For 11 crystals that contain silicon, the formation energies given here were calculated with r2SCAN, using GPAW 26.7.0. No calculation enters the mean atomic mass, which is determined by the formula of each crystal.

```
crystal,formation energy (eV/atom),mean atomic mass (u)
SiO2 (P4_12_12),-2.9256,20
NbSiC (P4/nmm),-0.1076,44
TaNb3Si2C6 (P3m1),-0.0909,49
Si5Ge4Sn3C4 (P3m1),0.4950,52
Si4Ge4SnC (Cm),0.2106,53
TiMoSi (half-Heusler),0.3209,57
CoNi4Pt2RuSi8 (Cm),-0.5181,63
Ru2SiGe (Heusler),-0.4098,76
SiGe2Sb4 (P2_1/m),0.3402,94
HfPtSi2 (Pmn2_1),-0.6118,107
Pt8Si7Ge (Pm),-0.6415,114
```

The highest formation energy in the table belongs to Si5Ge4Sn3C4 (0.4950 eV/atom), the lowest to SiO2 (-2.9256 eV/atom). Comparing the mean atomic mass with the formation energy across the table reveals no evident trend.

The calculations do not show that every one of these crystals can be produced, and a number of them are purely hypothetical.